Here we have 7 crystals of space group P-62m. Their magnetocrystalline anisotropy energy and lattice parameter a were computed with PBEsol, using VASP. The mean atomic mass column is not a result of the calculations but follows from the formula.

```
crystal	magnetic anisotropy, positive for an easy axis (meV/atom)	a (Å)	mean atomic mass (u)
Fe6Ge2B	0.01	6.230	54.6
FeNiP	-0.07	5.708	48.5
FeNiAs	-0.05	5.955	63.2
Fe6Si2B	0.02	6.126	44.7
FeNiSb	-0.16	6.223	78.8
Fe6SiSn2	-0.09	6.743	66.7
Fe6SiGe2	-0.03	6.443	56.5
```

Looking at the magnetocrystalline anisotropy energy, Fe6Si2B sits at the top with 0.02 meV/atom, while FeNiSb is at the bottom with -0.16 meV/atom. As a rule, crystals with a higher mean atomic mass here have a lower magnetocrystalline anisotropy energy, though not every pair follows it. Look at Fe6SiGe2 and FeNiP to see that the rule is not strict: Fe6SiGe2 has a higher mean atomic mass (56.5 u against 48.5 u), but a higher magnetocrystalline anisotropy energy (-0.03 meV/atom against -0.07 meV/atom). Averaged over the 3 crystals that contain nickel, the magnetocrystalline anisotropy energy is -0.09 meV/atom, compared with -0.02 meV/atom for the rest.